This table holds defect formation energy and maximum shift of a host atom of 17 point defects in crystals that contain mercury. Each value is a MACE-MPA-0+D3(BJ) result from MACE.

```
crystal        crystal structure                                                                        defect  defect formation energy (eV)  max. shift of a host atom (Å)
MgHgTeSe                     R3m                                           Mg-on-Te antisite, cell of 28 atoms                          0.26                          1.842
Cu2HgGeS4                  I-42m  Ge-on-Hg antisite, +1.5% biaxial strain in the (001) plane, cell of 32 atoms                          0.44                          0.060
Cd2Hg2I5Cl3                 Pmm2                                              I interstitial, cell of 25 atoms                          0.46                          1.972
Zn2CdHgS4                     Cm  Hg-on-Cd antisite, +1% biaxial strain in the (10-10) plane, cell of 32 atoms                          0.97                          0.050
MgZnHgTe3                   P3m1                                             Cu interstitial, cell of 25 atoms                          1.10                          0.622
Cd3Hg3Se4S2                 P3m1                                    Hg vacancy (site 2 of 3), cell of 35 atoms                          1.41                          0.349
Zn2HgTe2Se                  P3m1                                           Te-on-Hg antisite, cell of 24 atoms                          1.44                          0.898
HgCdTe2                       Cm                                    Te vacancy (site 5 of 6), cell of 35 atoms                          1.52                          2.409
ZnHgS2                      P3m1                                                  Hg vacancy, cell of 35 atoms                          1.55                          0.366
Zn2CdHg3Se3S3               P31m                           S vacancy (next to 1 Cd and 3 Hg), cell of 35 atoms                          1.64                          0.735
Sr4CdHgGe2                  R-3m                    Sr vacancy (next to 1 Cd, 4 Ge and 3 Hg), cell of 31 atoms                          1.67                          3.317
Cd4Hg2Se3S3                   Cm                          Se vacancy (next to 3 Cd and 1 Hg), cell of 23 atoms                          2.03                          1.756
Cd3HgSeS3                   P3m1                                    Cd vacancy (next to 4 S), cell of 31 atoms                          2.83                          0.209
ZnHgSeS                      R3m                                    Zn vacancy (next to 4 S), cell of 47 atoms                          2.90                          0.456
Hg2SiO4                     Fddd                                                   O vacancy, cell of 27 atoms                          3.45                          0.911
MgHgS2                       R3m                                                  Mg vacancy, cell of 27 atoms                          4.82                          0.334
Hg2GeO4                     Fddd                                           Hg-on-Ge antisite, cell of 28 atoms                          6.32                          0.516
```

Of all entries, the Hg-on-Ge antisite in Hg2GeO4 shows the highest defect formation energy (6.32 eV) and the Mg-on-Te antisite in MgHgTeSe the lowest (0.26 eV). Sorting by defect formation energy does not bring out any clear order in maximum shift of a host atom. With defect formation energy values of 1.52 eV and 1.55 eV, the Te vacancy in HgCdTe2 and the Hg vacancy in ZnHgS2 are almost alike. In maximum shift of a host atom they are not: 2.409 Å against 0.366 Å.